## Computed band gaps of crystals that contain silicon

The table holds calculated band gaps. It covers 9 crystals that contain silicon. The method is HSEsol, and the program is the unnamed code. The crystal structures were relaxed with PBEsol before these calculations. Unlike the other columns, the mean atomic mass needs no calculation. It is fixed by the formula.

```
crystal            mean atomic mass (u)  band gap (eV)
Ru2SiGe (P2_1)                       76           0.64
SiGeN2O (P2_1)                       29           5.34
ZrSi2O6 (C222)                       27           6.67
SiO2 (rutile)                        20           7.46
SiGe2SnO8 (Cmm2)                     35           3.62
Hf2SiSnO8 (Cmm2)                     53           4.61
Ti2SiSnO8 (Cmm2)                     31           3.33
CaCo2Si2 (I4/mmm)                    43           0.00
Si3N4 (Fd-3m)                        20           4.66
```

- The band gap ranges from 0.00 eV for CaCo2Si2 to 7.46 eV for SiO2.
- Crystals with a larger band gap mostly have a lower mean atomic mass.
- Hf2SiSnO8 and Ti2SiSnO8 run against this tendency. The band gap of Hf2SiSnO8 is larger, at 4.61 eV against 3.33 eV. Yet its mean atomic mass is higher, at 53 u against 31 u.
- Hf2SiSnO8 and Si3N4 share almost the same band gap: 4.61 eV against 4.66 eV. Their mean atomic mass differs clearly: 53 u against 20 u.
- For the 6 crystals that contain oxygen, the band gap averages 5.17 eV. For all others it averages 1.77 eV.